Computed elastic constant C13, longitudinal speed of sound and mean nearest-neighbour distance of crystals that contain sulfur

Here you will find calculated values of the elastic constant C13, longitudinal speed of sound and mean nearest-neighbour distance for 11 crystals that contain sulfur. The calculations were done with PET-OMat-S in UPET 0.3.1.

| crystal | structure | C13 (GPa) | longitudinal speed of sound (km/s) | mean nearest-neighbour distance (Å) |
|---|---|---|---|---|
| Pb3SeS2 | P-3m1 | 37.52 | 3.3 | 3.031 |
| ZnPbSeS | P4/mmm | 25.50 | 3.7 | 2.844 |
| CdS | rock salt | 44.71 | 4.4 | 2.752 |
| Cd4Hg2Se3S3 | P3m1 | 32.60 | 3.4 | 2.611 |
| Mg2Hg2SeS3 | P3m1 | 33.81 | 3.8 | 2.528 |
| Mn2TeS | P3m1 | 22.76 | 3.3 | 2.504 |
| Mn4Hg2SeS5 | P3m1 | 41.91 | 4.0 | 2.479 |
| Ca2NbAlS6 | R3 | 19.58 | 5.2 | 2.461 |
| MgBeCd2S4 | P3m1 | 43.72 | 4.7 | 2.371 |
| ZnAlPS | R3m | 38.43 | 6.4 | 2.337 |
| NbGaCS | R3m | 28.71 | 5.4 | 2.263 |

Looking at the mean nearest-neighbour distance and the longitudinal speed of sound side by side, one tends to fall as the other rises. Compare CdS with Mn2TeS. Although CdS has the larger mean nearest-neighbour distance (2.752 Å, against 2.504 Å for Mn2TeS), its longitudinal speed of sound of 4.4 km/s is higher than the 3.3 km/s of Mn2TeS. Pb3SeS2 has the largest mean nearest-neighbour distance in this set, 3.031 Å, while NbGaCS has the smallest, 2.263 Å.